# Maximum shift of a host atom and gap between filled and empty levels for a set of sulfur vacancies

The table covers 11 sulfur vacancies. Each row gives maximum shift of a host atom and gap between filled and empty levels as calculated with PBEsol, using VASP.

| crystal | crystal structure | defect | max. shift of a host atom (Å) | gap between filled and empty levels (eV) |
|---|---|---|---|---|
| Pb4Se3S | P4/mmm | S vacancy, cell of 31 atoms | 0.134 | 0.000 |
| Zr2SN2 | P6_3/mmc | S vacancy, cell of 29 atoms | 0.058 | 0.000 |
| Pb5Se3S2 | C2/m | S vacancy, cell of 29 atoms | 0.092 | 0.193 |
| MnS | R-3m | S vacancy, cell of 27 atoms | 0.656 | 0.384 |
| BiSb3Te3S3 | – | S vacancy (next to 2 Bi and 1 Sb), sheet, cell of 19 atoms | 0.245 | 0.533 |
| K3Na3B2S6 | P-1 | S vacancy (site 2 of 3), cell of 27 atoms | 0.343 | 0.885 |
| Li3SbS3 | R-3 | S vacancy, cell of 27 atoms | 0.333 | 1.065 |
| Cd4SeS3 | P3m1 | S vacancy (site 3 of 3), cell of 31 atoms | 0.752 | 1.114 |
| Zn2BeCd3S6 | P3m1 | S vacancy (site 5 of 6), cell of 35 atoms | 0.519 | 1.341 |
| Zn3SeS2 | P3m1 | S vacancy (site 2 of 4), cell of 35 atoms | 0.570 | 1.425 |
| ZnCdSeS | R3m | S vacancy, cell of 27 atoms | 0.585 | 1.813 |

As a rule, though not a strict one, a crystal with a larger gap between filled and empty levels also has a larger maximum shift of a host atom. Against this tendency, the S vacancy in Li3SbS3 has a larger gap between filled and empty levels than the S vacancy in MnS (1.065 eV against 0.384 eV) and yet a smaller maximum shift of a host atom (0.333 Å against 0.656 Å). I find the same kind of exception when I compare the S vacancy in Zn3SeS2 with the S vacancy in Cd4SeS3. With 1.425 eV against 1.114 eV, the S vacancy in Zn3SeS2 has the larger gap between filled and empty levels, and still its maximum shift of a host atom is smaller: 0.570 Å, where the S vacancy in Cd4SeS3 gives 0.752 Å.